Table of Young's modulus, entropy at 298 K and lattice parameter a for crystals of the Cu3Au type that contain gold

All values in the table were calculated with PET-OMAD-S in UPET 0.3.1 and give the Young's modulus, entropy at 298 K and lattice parameter a of 11 crystals of the Cu3Au type that contain gold.

| crystal | Young's modulus (GPa) | entropy at 298 K (J/(K·mol of atoms)) | a (Å) |
|---|---|---|---|
| CdAu3 | 54 | 49.0 | 4.1177 |
| AgAu3 | 80 | 46.1 | 4.0693 |
| Au3Pt | 79 | 44.9 | 4.0307 |
| CuAu3 | 97 | 44.4 | 3.9692 |
| Au3Pd | 94 | 43.2 | 4.0218 |
| Au3Rh | 87 | 42.5 | 3.9986 |
| Ag3Au | 112 | 41.9 | 4.0533 |
| AuPt3 | 114 | 41.3 | 3.9547 |
| LiAu3 | 112 | 38.6 | 3.9812 |
| AuPd3 | 111 | 37.4 | 3.9255 |
| Cu3Au | 131 | 36.3 | 3.7110 |

The Young's modulus ranges from 54 GPa for CdAu3 to 131 GPa for Cu3Au. As a tendency, a lower entropy at 298 K is found together with a higher Young's modulus. Against this tendency, CuAu3 has a higher Young's modulus than Au3Rh (97 GPa and 87 GPa) and still a higher entropy at 298 K (44.4 J/(K·mol of atoms) and 42.5 J/(K·mol of atoms)). Likewise, AuPt3 has a higher Young's modulus than AuPd3 (114 GPa vs. 111 GPa) but a higher entropy at 298 K (41.3 J/(K·mol of atoms) vs. 37.4 J/(K·mol of atoms)).